**Calculated volume per atom and band gap across crystals that contain arsenic**

For 8 crystals that contain arsenic, we calculated volume per atom and band gap with LAK as implemented in VASP, and the results are collected below.

```
crystal,structure,volume per atom (Å³),band gap (eV)
In2SbAs,Cm,33.73,0.0
In4SbAsP2,R3m,30.09,0.0
AlInAs2,P3m1,26.61,1.2
In2AsN,P3m1,22.53,0.0
AlGa3As2P2,Amm2,22.33,1.9
Al4AsP3,P-43m,21.41,2.1
FeAs2,Pnnm,15.63,0.7
PbAs2O6,P-31m,13.00,3.2
```

The band gap and the volume per atom tend to move in opposite directions: where the band gap is larger, the volume per atom is mostly smaller. The tendency does not hold for AlGa3As2P2 compared with FeAs2. Although the band gap of AlGa3As2P2 is larger, at 1.9 eV against 0.7 eV, its volume per atom of 22.33 Å³ is larger than the 15.63 Å³ of FeAs2. A mean volume per atom of 28.24 Å³ holds for the 4 crystals that contain indium, while the rest average 18.09 Å³.